Below, 13 films that contain oxygen are compared by their ionisation energy and minimum direct gap, each calculated with HSE06@PBE as implemented in GPAW. The structures used here come from a prior relaxation with PBE.

```
crystal        crystal structure    film  ionisation energy (eV)  minimum direct gap (eV)
ZrGeO4(100)                 Cmmm   9.9 Å                     8.8                      2.2
AlAgO2(11-20)               R-3m   7.3 Å                     6.3                      2.7
Na2HgO2(110)              I4/mmm   4.9 Å                     6.1                      3.6
AlInO3(010)                   Cc  12.3 Å                     7.9                      3.7
GeO2(001)               P4_32_12   7.3 Å                     9.5                      3.7
HfSnO4(001)                 P2/c   7.9 Å                     7.3                      3.8
Ga2O3(10-11)                R-3c   4.2 Å                     8.4                      3.9
Y2O3(11-20)                P-3m1   7.3 Å                     5.6                      4.3
ZrO2(100)               P4_2/nmc   9.1 Å                     6.2                      4.9
HfO2(100)               P4_2/nmc  14.4 Å                     7.1                      5.6
Al2O3(100)                  C2/m   5.8 Å                     8.4                      6.0
YNbO4(001)                  P2/c   5.3 Å                     8.5                      6.0
SiO2(100)                 rutile   8.5 Å                    10.0                      6.5
```

At one end of the range sits SiO2(100), with an ionisation energy of 10.0 eV. At the other end is Y2O3(11-20), with 5.6 eV. We find no consistent pattern linking the ionisation energy to the minimum direct gap in this table. A close match in ionisation energy does not guarantee a similar minimum direct gap. For Ga2O3(10-11) and YNbO4(001), the ionisation energy is 8.4 eV and 8.5 eV, while the minimum direct gap is 3.9 eV and 6.0 eV.